Crystals of space group P3m1: mean nearest-neighbour distance, formation energy and density

This table covers mean nearest-neighbour distance, formation energy and density for 12 crystals of space group P3m1. The numbers come from calculations. They were run in GPAW 26.7.0 with PBE. The atomic mass values are not results of the calculations. They follow from the composition in the formula.

```
crystal     mean nearest-neighbour distance (Å)  mean atomic mass (u)  formation energy (eV/atom)  density (g/cm³)
MgZn2O3                                    1.99                    34                       -1.82             4.57
Mg6Se5S                                    2.56                    48                       -1.29             3.02
NaLiAl2S4                                  2.28                    27                       -1.06             2.00
MgZn2S3                                    2.38                    42                       -1.02             3.29
VWN2                                       2.12                    66                       -0.66            11.45
MnCdTe2                                    2.77                   106                       -0.25             5.19
Hg4Te3Se                                   2.82                   158                       -0.20             7.44
AlTlAsP                                    2.52                    84                       -0.14             5.45
CuAuBr2                                    2.48                   105                       -0.12             6.51
InTlBi2                                    2.98                   184                        0.11             7.43
TaSi5Ge3C3                                 2.08                    48                        0.34             4.94
Ge3Sn7C2                                   2.45                    89                        0.51             5.17
```

A higher mean atomic mass mostly goes with a higher density. The link is not strict. MnCdTe2 and VWN2 break this trend. MnCdTe2 has the higher mean atomic mass of the two, 106 u against 66 u. Yet its density is lower: 5.19 g/cm³ against 11.45 g/cm³.

MnCdTe2 is the less dense crystal, although its atoms are heavier. The volume per atom settles it. It is 33.8 Å³ for MnCdTe2 and 9.5 Å³ for VWN2. Density equals mean atomic mass over volume per atom. The larger volume outweighs the larger mass. Mg6Se5S and MgZn2O3 break the tendency too. Mg6Se5S has the higher mean atomic mass, with 48 u against 34 u. Yet its density is lower. It is 3.02 g/cm³, against 4.57 g/cm³ for MgZn2O3. Mg6Se5S has the heavier atoms. Yet it is the less dense of the two. The reason is volume. Each atom of Mg6Se5S takes up 26.2 Å³, against 12.3 Å³ for MgZn2O3. Density is mean atomic mass over volume per atom. The extra volume more than makes up for the extra mass. VWN2 has the highest density in the table, at 11.45 g/cm³. NaLiAl2S4 has the lowest, at 2.00 g/cm³.